For 8 crystals that contain germanium, the densities of states near the Fermi level were calculated with PW91 in VASP 6.6.1. The values are collected in the following table. The structures were taken from an earlier relaxation with PBE. The mean atomic mass in the table is not a calculated result but follows directly from the chemical formula.

| crystal | DOS within 0.2 eV of the Fermi level (states/eV per atom) | mean atomic mass (u) |
|---|---|---|
| NiPtGe2 (Pmn2_1) | 0.317 | 99.76 |
| NiPtSiGe (P2_1/m) | 0.343 | 88.62 |
| AuGeN (P6_3mc) | 0.200 | 94.54 |
| CaBe2Ge2 (P4/nmm) | 0.139 | 40.67 |
| Si3Ge2C (Imm2) | 0.082 | 40.25 |
| ZnGeO2 (P4/nmm) | 0.145 | 42.50 |
| Hf3Ge2SnC2 (P3m1) | 0.450 | 102.93 |
| GePb4C3 (P-43m) | 0.199 | 117.18 |

Of all entries, Hf3Ge2SnC2 shows the highest density of states near the Fermi level and Si3Ge2C the lowest, with values of 0.450 states/eV per atom and 0.082 states/eV per atom. The table shows a tendency for the mean atomic mass to be higher in crystals whose density of states near the Fermi level is higher. One counterexample is NiPtSiGe, whose density of states near the Fermi level of 0.343 states/eV per atom is higher than that of GePb4C3 (0.199 states/eV per atom). Its mean atomic mass of 88.62 u is nevertheless lower than the 117.18 u found for GePb4C3.